### Computed band gap and maximum atomic spin moment across single layers

Listed here are 8 single layers with their band gap and maximum atomic spin moment, each obtained from an HSE06 calculation in VASP. Relaxation of the structures had been done with r2SCAN before this step.

| crystal | band gap (eV) | max. spin moment of an atom (μB) |
|---|---|---|
| TiCl3 | 2.64 | 0.921 |
| TiBr3 | 2.49 | 0.933 |
| Zn3NiBr8 | 3.57 | 1.609 |
| CoI2 | 2.69 | 2.604 |
| CoBr2 | 3.50 | 2.651 |
| CoCl2 | 4.13 | 2.677 |
| Cr2IBr3Cl2 | 2.97 | 3.052 |
| Cr2I2Br3Cl | 2.59 | 3.100 |

Among these crystals, Cr2I2Br3Cl has the largest maximum atomic spin moment (3.100 μB) and TiCl3 the smallest (0.921 μB). As far as this table goes, knowing the maximum atomic spin moment says little about the band gap. On average, the maximum atomic spin moment comes to 2.919 μB for the 3 crystals that contain iodine, against 1.758 μB for the rest.